Here are 6 crystals of space group Im-3m that contain iridium, each with its Poisson's ratio and lattice parameter a as calculated with PET-OMat-S in UPET 0.3.1.

```
crystal	Poisson's ratio	a (Å)
Al4RhIr3	0.3009	6.0222
Ga4FeIr3	0.3237	6.0394
MnGa4Ir3	0.3366	6.0566
Ga4NiIr3	0.4249	6.0702
Ti4Ir7Ge6	0.3088	8.0729
Zr4Ir7Ge6	0.2931	8.2356
```

Of all entries, Zr4Ir7Ge6 has the largest lattice parameter a (8.2356 Å) and Al4RhIr3 the smallest lattice parameter a (6.0222 Å). In this set, the lattice parameter a and the Poisson's ratio seem to vary independently of each other. The lattice parameter a of Ga4FeIr3 (6.0394 Å) is close to that of Ga4NiIr3 (6.0702 Å). Their Poisson's ratio, however, differs clearly, at 0.3237 against 0.4249.